### Computed values of formation energy, elastic constant C33 and elastic constant C13 for crystals of space group P6_3/mmc

The table below lists the formation energy, elastic constant C33 and elastic constant C13 of 12 crystals of space group P6_3/mmc, calculated with PBEsol in the unnamed plane-wave code.

| crystal | formation energy (eV/atom) | C33 (GPa) | C13 (GPa) |
|---|---|---|---|
| Al2Re | 0.310 | 209.08 | 136.0 |
| Al3SiC2 | 0.128 | 228.59 | 82.9 |
| Ag3Pt | 0.029 | 248.31 | 103.1 |
| Ti2Zn | −0.107 | 220.62 | 63.9 |
| TiRe2 | −0.183 | 415.42 | 205.3 |
| Ti2Al3C4 | −0.432 | 345.44 | 93.2 |
| Ta2Al3Ni | −0.474 | 364.44 | 104.0 |
| MoB2 | −0.486 | 707.61 | 167.7 |
| Pt2Sn3 | −0.536 | 207.69 | 80.6 |
| Zr2InC | −0.790 | 233.11 | 65.2 |
| YNbN2 | −1.632 | 520.78 | 137.3 |
| LaCuO2 | −2.316 | 206.82 | 79.6 |

The elastic constant C13 and the formation energy do not appear to be related in any clear way here. Al2Re and YNbN2 have nearly the same elastic constant C13 (136.0 GPa and 137.3 GPa) but clearly different values of the formation energy (0.310 eV/atom and −1.632 eV/atom). Of the crystals in the table, Al2Re has the highest formation energy (0.310 eV/atom) and LaCuO2 the lowest (−2.316 eV/atom).